## Computed density of states near the Fermi level and volume per atom for crystals of space group P3m1

Calculations with PBE+D3, carried out in GPAW, provide the density of states near the Fermi level and volume per atom of the 7 crystals of space group P3m1 listed below. The values of mean atomic mass were taken from the formulas and are not outputs of the calculations.

```
crystal   DOS within 0.2 eV of the Fermi level (states/eV per atom)  mean atomic mass (u)  volume per atom (Å³)
Al4PN3                                                          0.1                  22.6                 12.59
Ga4PN3                                                          0.1                  44.0                 13.90
In4PN3                                                          0.1                  66.5                 17.89
GaCuS2                                                          0.1                  49.3                 19.09
AlInBiAs                                                        0.2                 106.4                 30.27
InAgAu3                                                         0.3                 162.7                 20.39
ZnGeAsN                                                         0.5                  56.7                 16.84
```

The volume per atom ranges from 12.59 Å³ for Al4PN3 to 30.27 Å³ for AlInBiAs. As a rule, though not without exceptions, the crystals with the higher mean atomic mass are also those with the larger volume per atom. One exception is In4PN3, compared with GaCuS2. Although the mean atomic mass of In4PN3 is higher (66.5 u against 49.3 u), its volume per atom (17.89 Å³) is smaller than that of GaCuS2 (19.09 Å³). Going down the group for the one changing element, the volume per atom increases consistently: Al4PN3 12.59 Å³, Ga4PN3 13.90 Å³, In4PN3 17.89 Å³.